The table lists the density, volume per atom and band gap of 14 crystals of space group R-3m, calculated with PW91 in GPAW 26.7.0.

```
crystal	density (g/cm³)	volume per atom (Å³)	band gap (eV)
AlIn	5.29	22.25	0.000
MgAl	2.17	19.59	0.000
ZrTaSi2	7.45	18.31	0.000
Cd	8.18	22.82	0.000
Pb2TeS	7.75	30.74	0.575
NaCrS2	3.20	18.06	1.125
Al4C3	2.92	11.68	1.362
NaBiS2	5.04	24.41	1.410
Rb4PdPtF12	4.27	18.84	1.608
LiCuCl2	3.44	17.08	1.783
ScInN2	6.41	12.16	1.886
MgZnO2	5.14	9.82	2.503
LiGaO2	4.85	9.29	3.650
SrPbF4	5.96	17.23	4.615
```

Band gap and volume per atom tend to move in opposite directions, a larger band gap mostly paired with a smaller volume per atom. NaBiS2 and ZrTaSi2 run against this: NaBiS2 has the larger band gap (1.410 eV against 0.000 eV), yet its volume per atom is larger (24.41 Å³ against 18.31 Å³). For the 3 crystals that contain aluminium, the mean band gap is 0.454 eV. For the rest it is 1.741 eV.